We calculated the shear modulus and density of 16 crystals of two elements using EAM as implemented in LAMMPS. The table below collects the values.

| crystal | structure | shear modulus (GPa) | density (g/cm³) |
|---|---|---|---|
| Ag3Pb | Cu3Au type | 17 | 10.9 |
| Cu3Ag2 | R-3m | 31 | 9.4 |
| Ag6Au | R-3 | 32 | 11.8 |
| NiAg9 | P-6m2 | 32 | 10.2 |
| NiAg3 | Pmm2 | 36 | 10.0 |
| Cu6Pt | R-3m | 42 | 11.3 |
| Ni3Au | Cu3Au type | 50 | 12.5 |
| Co3Ag | Cu3Au type | 53 | 9.2 |
| ZrCo2 | cubic Laves | 64 | 8.3 |
| PdPt3 | Pmmm | 64 | 19.3 |
| Co7Cu | Cmm2 | 66 | 8.8 |
| FeCo | Cmmm | 69 | 8.4 |
| TaCo3 | Cu3Au type | 81 | 12.0 |
| TiW2 | I4/mmm | 114 | 14.1 |
| W3Mo5 | Cmm2 | 137 | 13.6 |
| AlCo3 | Cu3Au type | 165 | 8.6 |

Across these crystals, the shear modulus and the density appeared to vary independently. The highest density belonged to PdPt3 (19.3 g/cm³), the lowest to ZrCo2 (8.3 g/cm³).